Calculations with PBE in Quantum ESPRESSO supplied the maximum atomic spin moments shown here for 8 crystals of space group P-3m1 that contain selenium. Only the formula is needed for the mean atomic mass, so it is not a result of the calculations.

```
crystal,mean atomic mass (u),max. spin moment of an atom (μB)
MnPtSe2,101.99,3.72
MnCdSe2,81.32,4.33
Fe2TeSe,79.57,2.83
Cr2TeSe,77.64,3.68
MnCrSe2,66.22,3.89
TiCrSe2,64.45,3.35
Fe3Se2S,59.59,2.92
MgMnSe2,59.30,4.35
```

Values of maximum atomic spin moment range from 2.83 μB for Fe2TeSe up to 4.35 μB for MgMnSe2. Comparing maximum atomic spin moment with mean atomic mass across the entries reveals no clear pattern.